This table reports the band gap, mean nearest-neighbour distance and formation energy of 8 crystals that contain potassium, calculated with PBEsol using VASP 6.6.1.

| crystal | structure | band gap (eV) | mean nearest-neighbour distance (Å) | formation energy (eV/atom) |
|---|---|---|---|---|
| K2Au3 | Immm | 0.00 | 2.9718 | -0.2558 |
| CsKCa2P2 | Pmmm | 0.00 | 3.0593 | -0.5614 |
| K2Mg2SbP | Imma | 1.44 | 2.9533 | -0.6070 |
| K3TaNb2O9 | P4/mmm | 1.54 | 2.1574 | -2.6810 |
| KNa3Te2O6 | P-3 | 3.48 | 2.0997 | -1.5057 |
| K4I3Cl | Im-3m | 3.49 | 3.5832 | -1.6333 |
| KTaO3 | C2/m | 3.60 | 2.0601 | -2.7108 |
| KClO4 | P4_2/nmc | 5.52 | 1.7008 | -0.7450 |

At the upper end of the range of formation energy lies K2Au3 with -0.2558 eV/atom, and at the lower end KTaO3 with -2.7108 eV/atom. Moving to entries with a higher formation energy, one usually finds that the band gap is smaller.

One deviation concerns KClO4 and K3TaNb2O9, where the formation energy is higher for KClO4 (-0.7450 eV/atom, compared with -2.6810 eV/atom for K3TaNb2O9) but the band gap of KClO4 (5.52 eV) is larger than that of K3TaNb2O9 (1.54 eV). Splitting the table into the 4 crystals that contain oxygen and the rest gives mean values of formation energy of -1.9106 eV/atom and -0.7644 eV/atom, respectively. The band gaps reported here were obtained with PBEsol, which usually gives smaller values than are measured.